Computed density and volume per atom for crystals that contain indium

For 13 crystals that contain indium I ran PBEsol calculations in VASP 6.6.1 to get the density and volume per atom. The values are in the table. I took the mean atomic mass from the formula, not from the calculations.

```
crystal,density (g/cm³),volume per atom (Å³),mean atomic mass (u)
AlIn2AsN4 (Pm),5.83,13.80,48.4
In2O3 (P-4m2),6.54,14.11,55.5
YGaInN3 (Cm),5.97,14.64,52.6
AlInB6As4P4 (P1),4.38,14.94,39.4
MgTiInC (P-6m2),5.17,15.96,49.8
InAu7O4 (C2/m),11.97,18.01,129.8
In2CuS4 (spinel),4.91,20.35,60.2
In5As2P3 (Cm),5.12,26.49,81.7
GaIn3As4 (P3m1),5.51,26.88,89.2
La3ScIn4 (I4mm),6.95,27.49,115.1
In3AuP2Te2 (P-4m2),6.17,28.87,107.3
Al2InAgTe4 (I-4),5.56,29.40,98.4
InBiTe (P3m1),8.13,30.72,150.5
```

The mean atomic mass and the volume per atom tend to rise together in this table, although a few rows break the pattern. Compare InAu7O4 and GaIn3As4. The mean atomic mass of InAu7O4 is higher (129.8 u against 89.2 u), and still its volume per atom is smaller (18.01 Å³ against 26.88 Å³).

The same kind of break shows up for In2O3 and AlInB6As4P4. With 55.5 u, In2O3 has a higher mean atomic mass than AlInB6As4P4 with 39.4 u, but In2O3 ends up with the smaller volume per atom, 14.11 Å³ versus 14.94 Å³. Mean volume per atom: 29.66 Å³ over the 3 crystals that contain tellurium, 19.27 Å³ over all others.